Computed surface energy, minimum direct gap and electron affinity across films that contain silver

For 9 films that contain silver, we calculated the surface energy, minimum direct gap and electron affinity with r2SCAN as implemented in the unnamed code.

```
crystal,crystal structure,film,surface energy (J/m²),minimum direct gap (eV),electron affinity (eV)
Ag2HgGeSe4(100),I-42m,14.7 Å,0.40,0.770,5.37
Ag2SeO4(001),Fddd,9.4 Å,0.38,1.254,5.32
TaAgS3(110),Cmcm,6.5 Å,0.81,0.752,5.03
Ag2SnTe2Se(010),Cmc2_1,20.1 Å,0.14,0.440,4.64
Ag2S(100),P4_32_12,8.9 Å,0.34,1.221,4.46
AgCl(110),rock salt,15.4 Å,0.40,1.527,4.35
Ag2SiSe3(100),Cmc2_1,18.0 Å,0.12,1.427,4.21
Ag3AsS4(100),Pmn2_1,3.9 Å,0.43,1.849,3.84
Ag2SO3(001),P2_1/c,9.4 Å,0.37,3.327,3.29
```

- Across the table, the surface energy spans from 0.12 J/m² for Ag2SiSe3(100) up to 0.81 J/m² for TaAgS3(110).
- For these crystals, knowing the surface energy says little about the electron affinity.
- The mean surface energy is 0.26 J/m² among the 4 crystals that contain selenium and 0.47 J/m² among the others.